# Computed density of states near the Fermi level and Fermi velocity for a set of crystals of two elements

Using VASP with PBE, I calculated the density of states near the Fermi level and Fermi velocity of 12 crystals of two elements, and these are the values. All structures come from an earlier relaxation with PBEsol. Only the mean atomic mass is not a calculated quantity here, since it follows from the formula.

```
crystal             DOS within 0.2 eV of the Fermi level (states/eV per atom)  mean atomic mass (u)  mean Fermi velocity (×10⁵ m/s)
AlFe3 (Cu3Au type)                                                       0.58                 48.63                            2.90
ZrC (rock salt)                                                          0.15                 51.62                            5.60
NbPd3 (I4/mmm)                                                           0.47                103.04                            4.58
TaB2 (P6/mmm)                                                            0.32                 67.52                            8.86
ZrCu (R-3m)                                                              1.06                 77.39                            3.99
TaMo (Cmmm)                                                              0.67                138.45                            6.89
AuPt (R-3m)                                                              0.57                196.03                            6.64
Al3Cu (Cu3Au type)                                                       0.35                 36.12                           12.80
TiN (rock salt)                                                          0.41                 30.94                            7.22
AlCo (R-3m)                                                              0.87                 42.96                            3.52
Cr2C (P-3m1)                                                             0.73                 38.67                            3.74
NbRu (NiAs type)                                                         0.76                 96.99                            5.04
```

As a tendency, the crystals whose density of states near the Fermi level is higher have a lower Fermi velocity. Compared with AlFe3, ZrCu has a higher density of states near the Fermi level (1.06 states/eV per atom against 0.58 states/eV per atom) and still a Fermi velocity that is higher (3.99 ×10⁵ m/s against 2.90 ×10⁵ m/s).